Here are the maximum atomic spin moment, mean nearest-neighbour distance, work function and density of states near the Fermi level of 14 films with (100) faces that contain ruthenium, as obtained from PBEsol calculations with the unnamed plane-wave code.

<table>
<tr><th>crystal</th><th>crystal structure</th><th>film</th><th>max. spin moment of an atom (μB)</th><th>mean nearest-neighbour distance (Å)</th><th>work function (eV)</th><th>DOS within 0.2 eV of the Fermi level (states/eV per atom)</th></tr>
<tr><td>Co3PdRu3Si3Ge2(100)</td><td>–</td><td>14 Å, Pd at the surface</td><td>1.155</td><td>2.3382</td><td>4.50</td><td>0.78</td></tr>
<tr><td>CoNiRu(100)</td><td>P2_1/m</td><td>8.7 Å</td><td>1.427</td><td>2.4392</td><td>4.84</td><td>1.58</td></tr>
<tr><td>Zn2AgRu(100)</td><td>–</td><td>7 Å, Ag at the surface</td><td>0.729</td><td>2.5825</td><td>4.59</td><td>0.68</td></tr>
<tr><td>Th2Co3RuAs4(100)</td><td>–</td><td>8 Å, Ru at the surface</td><td>0.275</td><td>2.4325</td><td>3.95</td><td>0.64</td></tr>
<tr><td>Co6Ru(100)</td><td>C2/m</td><td>7.8 Å</td><td>1.743</td><td>2.4018</td><td>4.54</td><td>1.50</td></tr>
<tr><td>Zn2CdRu(100)</td><td>–</td><td>7 Å, Cd at the surface</td><td>0.413</td><td>2.5896</td><td>4.56</td><td>0.61</td></tr>
<tr><td>Co3Ru3Si3Ge2Sn(100)</td><td>–</td><td>14 Å, Sn at the surface</td><td>0.614</td><td>2.3410</td><td>4.25</td><td>0.57</td></tr>
<tr><td>In7Tl2Ru3(100)</td><td>–</td><td>10 Å, Tl at the surface</td><td>0.447</td><td>2.6569</td><td>4.00</td><td>0.74</td></tr>
<tr><td>Al4Co3Ni2Ru3(100)</td><td>P2/m</td><td>18.2 Å</td><td>1.000</td><td>2.4456</td><td>4.83</td><td>0.96</td></tr>
<tr><td>CoCu3Ru(100)</td><td>–</td><td>7 Å, Ru at the surface</td><td>1.504</td><td>2.4131</td><td>4.96</td><td>0.93</td></tr>
<tr><td>CaRuO3(100)</td><td>Pnma</td><td>5.5 Å</td><td>0.000</td><td>1.9865</td><td>4.63</td><td>0.65</td></tr>
<tr><td>Sr2HfRuO6(100)</td><td>I4/m</td><td>8.4 Å</td><td>1.004</td><td>2.0534</td><td>4.29</td><td>0.20</td></tr>
<tr><td>CoRh2Ru(100)</td><td>–</td><td>8 Å, Ru at the surface</td><td>1.421</td><td>2.5301</td><td>5.36</td><td>1.53</td></tr>
<tr><td>Fe3NiRu(100)</td><td>–</td><td>12 Å, Ru at the surface</td><td>2.408</td><td>2.4039</td><td>4.81</td><td>1.41</td></tr>
</table>

The extremes of the work function are CoRh2Ru(100) at 5.36 eV and Th2Co3RuAs4(100) at 3.95 eV. There is a tendency for the work function to be larger where the density of states near the Fermi level is higher. An exception to this is In7Tl2Ru3(100) compared with Zn2CdRu(100). Its density of states near the Fermi level is higher (0.74 states/eV per atom against 0.61 states/eV per atom), and still its work function (4.00 eV) is smaller than that of Zn2CdRu(100) (4.56 eV).